## Computed distance to the site's neighbours and change in volume per atom of point defects in crystals that contain gallium

For 10 point defects in crystals that contain gallium, the table reports distance to the site's neighbours and change in volume per atom. All entries come from PBEsol calculations run in GPAW.

| crystal | crystal structure | defect | mean distance to neighbours (Å) | change in volume (%) |
|---|---|---|---|---|
| Ga5Pd | I4/mcm | In-doped, cell of 24 atoms | 2.8269 | 4.910 |
| Al3Ga2InAs6 | P3m1 | 4.17% C | 2.1413 | -2.433 |
| Ga | Cmce | Ge-doped, cell of 32 atoms | 2.7015 | 0.287 |
| GaInSe2 | P4/mmm | 12.5% Si | 2.7475 | 0.180 |
| Ga2InAs3 | R3 | Ti-doped, cell of 24 atoms | 2.4778 | -0.862 |
| MnGa | P4/mmm | 12.5% Mo, +1.5% biaxial strain in the (001) plane | 2.6947 | 2.765 |
| Ga2SbAs | P3m1 | Te-doped, cell of 36 atoms | 2.7166 | 0.581 |
| Nb3Ga2 | P4/mbm | 25% Si | 2.6157 | -1.278 |
| LiGaAg2 | Heusler | Hg-doped, cell of 32 atoms | 2.8281 | 1.788 |
| AlGaSbAs | Pmm2 | 25% Se | 2.5898 | -1.218 |

Hg-doped LiGaAg2 has the largest distance to the site's neighbours in the table, at 2.8281 Å, and Al3Ga2InAs6 with 4.17% C the smallest, at 2.1413 Å. Change in volume per atom and distance to the site's neighbours tend to rise together here: where the change in volume per atom is larger, the distance to the site's neighbours is usually larger too. MnGa with 12.5% Mo and GaInSe2 with 12.5% Si run against this tendency: MnGa with 12.5% Mo has the larger change in volume per atom of the two (2.765 % against 0.180 %), yet its distance to the site's neighbours is smaller (2.6947 Å against 2.7475 Å). The comparison of Ti-doped Ga2InAs3 with Nb3Ga2 with 25% Si runs against the tendency too: change in volume per atom is -0.862 % for Ti-doped Ga2InAs3 and -1.278 % for Nb3Ga2 with 25% Si, so Ti-doped Ga2InAs3 has the larger change in volume per atom, but distance to the site's neighbours is 2.4778 Å for Ti-doped Ga2InAs3 and 2.6157 Å for Nb3Ga2 with 25% Si, which makes it smaller for Ti-doped Ga2InAs3.